Worked example: minimum direct gap, effective electron mass and volume per atom of crystals that contain cadmium

Consider the 9 crystals that contain cadmium in the table below, whose minimum direct gap, effective electron mass and volume per atom have been obtained from PBEsol calculations run in Quantum ESPRESSO 7.5.

```
crystal,minimum direct gap (eV),electron mass (mₑ),volume per atom (Å³)
Zn3CdTe4 (P-43m),1.013,0.078,29.502
Mg3Zn2CdTe6 (P3m1),1.090,0.111,31.670
Mg3Zn2CdSe6 (P3m1),1.206,0.122,25.185
CdPbTe2 (P-4m2),1.157,0.235,40.150
CdPbTe2 (P3m1),1.284,0.303,39.515
Cd2Pb2TeSeS2 (Amm2),0.844,0.358,30.682
KCdF3 (cubic perovskite),4.690,0.445,16.936
CaCdS2O8 (Amm2),4.066,0.521,12.406
Mn4ZnCdO8 (F222),0.870,0.923,11.211
```

The minimum direct gap ranges from 0.844 eV for Cd2Pb2TeSeS2 up to 4.690 eV for KCdF3. Sorting the crystals by minimum direct gap leaves the effective electron mass scattered, so within this table the two are not clearly related. Among the crystals, 5 contain tellurium. Their mean minimum direct gap is 1.078 eV, against 2.708 eV for the others.